Calculated gap between filled and empty levels and maximum atomic spin moment of point defects in crystals that contain nitrogen

Using PBE+D3(BJ) as implemented in CP2K 2026.2, we computed the gap between filled and empty levels and maximum atomic spin moment of 6 point defects in crystals that contain nitrogen. The table below summarizes these values. The calculations start from structures that had already been relaxed with LDA.

\begin{tabular}{lrrrr}
\hline
crystal & crystal structure & defect & gap between filled and empty levels (eV) & max. spin moment of an atom (μB) \\
\hline
Si3N4 & I-43d & Ga-doped, cell of 28 atoms & 0.000 & 0.11 \\
AlN & wurtzite & C-doped, cell of 36 atoms & 0.303 & 0.55 \\
Ge4SN4O & Cm & N vacancy (site 2 of 2), cell of 29 atoms & 0.342 & 0.33 \\
Si2GeN4 & P2\_1/m & S-doped, cell of 28 atoms & 0.487 & 0.67 \\
Ge2SiN4 & Pm & C-doped, cell of 28 atoms & 0.635 & 0.84 \\
InB2N3 & – & N vacancy, sheet, cell of 23 atoms & 0.768 & 0.73 \\
\hline
\end{tabular}

- In general, the gap between filled and empty levels is larger where the maximum atomic spin moment is larger, although the trend is not strict.
- Compare C-doped AlN with the N vacancy in Ge4SN4O. The maximum atomic spin moment is larger for C-doped AlN (0.55 μB against 0.33 μB), but the gap between filled and empty levels of C-doped AlN is smaller (0.303 eV against 0.342 eV).
- Of all the entries, the N vacancy in InB2N3 reaches the largest gap between filled and empty levels, 0.768 eV, whereas Ga-doped Si3N4 shows the smallest, 0.000 eV.